# Table of calculated elastic constant C12 and Fermi velocity: crystals that contain lithium

The table lists the elastic constant C12 and Fermi velocity of 15 crystals that contain lithium, calculated with PBE in VASP 6.6.1.

| crystal | C12 (GPa) | mean Fermi velocity (×10⁵ m/s) |
|---|---|---|
| LiInS (P4/mmm) | 12.6 | 6.3 |
| Li3Pb (Fm-3m) | 21.2 | 8.2 |
| Li3Zn (Fm-3m) | 22.5 | 7.5 |
| LiHg (CsCl type) | 25.8 | 11.6 |
| LiMgHg (half-Heusler) | 26.9 | 9.0 |
| Li3Ge (Fm-3m) | 26.9 | 7.5 |
| Li2InTl (F-43m) | 29.9 | 7.4 |
| LiMg2Zn (Heusler) | 30.0 | 10.9 |
| LiIn2Pd (Heusler) | 60.3 | 10.4 |
| Li2InPt (F-43m) | 68.3 | 8.6 |
| LiGa2Ni (Heusler) | 74.8 | 9.0 |
| LiIn2Ir (Heusler) | 92.2 | 8.7 |
| LiPd2Sb (Heusler) | 98.8 | 7.8 |
| LiPd2Sn (Heusler) | 104.6 | 8.5 |
| LiCrRu2 (Heusler) | 165.3 | 3.4 |

The Fermi velocity ranges from 3.4 ×10⁵ m/s for LiCrRu2 to 11.6 ×10⁵ m/s for LiHg. Sorting by elastic constant C12 leaves the Fermi velocity without a recognizable pattern.